Below are 6 crystals of space group Pna2_1 with their maximum zone-centre phonon frequency without LO shift and bulk modulus, all calculated with MACE-MPA-0 using MACE.

```
crystal	max. phonon at Γ, no LO shift (cm⁻¹)	bulk modulus (GPa)
ZnHgSe2	194.9	48
MgSiAs2	374.1	66
ZnP2	377.3	75
WMoC	611.1	338
CrInO3	673.0	177
TiZnO3	769.5	139
```

Where the maximum zone-centre phonon frequency without LO shift is higher, the bulk modulus tends to be higher as well. The tendency does not hold for TiZnO3 against WMoC. With a maximum zone-centre phonon frequency without LO shift of 769.5 cm⁻¹ against 611.1 cm⁻¹, TiZnO3 still has a bulk modulus of 139 GPa, which is lower than the 338 GPa of WMoC. WMoC has the highest bulk modulus in the table, 338 GPa. ZnHgSe2 has the lowest bulk modulus, 48 GPa. Averaged over the 3 crystals that contain zinc, the bulk modulus is 87 GPa, against 194 GPa for the others.